**Crystals that contain scandium: Debye temperature and elastic constant C33**

For 7 crystals that contain scandium, the table gives the Debye temperature and elastic constant C33 as calculated with PBE in the unnamed code.

```
crystal            elastic Debye temperature (K)  C33 (GPa)
YSc4N5 (R-3m)                              793.4        397
Sc3BN4 (I4/mmm)                            805.0        587
Lu2ScAlO6 (P-6m2)                          478.6        249
Sc2HgS4 (P-42m)                            186.4         31
ScAlIn2O6 (P-6m2)                          516.1        261
Y2ScAlO6 (P-6m2)                           576.4        239
Sc3AlN4 (R-3m)                             876.6        453
```

Of all entries, Sc3AlN4 shows the highest Debye temperature (876.6 K), while Sc2HgS4 shows the lowest Debye temperature (186.4 K). The elastic constant C33 and the Debye temperature mostly go up together in this table. Compare Sc3BN4 and Sc3AlN4. The elastic constant C33 of Sc3BN4 is higher, 587 GPa against 453 GPa, but its Debye temperature is lower: 805.0 K against 876.6 K. If we take the 3 crystals that contain nitrogen, their Debye temperature averages 825.0 K. The rest average 439.4 K.